For this exercise we calculated the band gap, effective electron mass and effective hole mass of 9 crystals that contain sulfur with r2SCAN, using VASP, and collected the results in the table. The crystal structures had been relaxed with PBE before these calculations. The mean atomic mass in the table is not a result of the calculations. It follows from the formula alone.

| crystal | structure | band gap (eV) | electron mass (mₑ) | hole mass (mₑ) | mean atomic mass (u) |
|---|---|---|---|---|---|
| AgSbS2 | C2/c | 1.580 | 0.61 | 1.24 | 73 |
| Be2HgS3 | P6_3mc | 1.367 | 0.27 | 0.64 | 52 |
| Pb2SeS | R3m | 0.896 | 0.48 | 0.62 | 131 |
| CaS | rock salt | 2.818 | 0.42 | 0.53 | 36 |
| Mg2Cd6Se5S3 | Cm | 1.399 | 0.15 | 0.42 | 76 |
| Cd5SeS4 | R3m | 1.105 | 0.13 | 0.40 | 77 |
| Zn4CdSe4S | R3m | 1.243 | 0.12 | 0.40 | 72 |
| Zn2Cd6Se5S3 | Cm | 1.189 | 0.12 | 0.35 | 81 |
| ZnCd3Se2S2 | Pm | 1.088 | 0.13 | 0.33 | 78 |

Compare the effective electron mass with the effective hole mass: where one is larger, the other is usually larger too. A counterexample is found in ZnCd3Se2S2 and Zn4CdSe4S: 0.13 mₑ against 0.12 mₑ in effective electron mass, so ZnCd3Se2S2 has the larger effective electron mass, but 0.33 mₑ against 0.40 mₑ in effective hole mass, so its effective hole mass is smaller.

The effective hole mass is largest for AgSbS2, at 1.24 mₑ, and smallest for ZnCd3Se2S2, at 0.33 mₑ. Split the table into the 6 crystals that contain selenium and the rest. The mean effective hole mass is 0.42 mₑ in the first group and 0.80 mₑ in the second.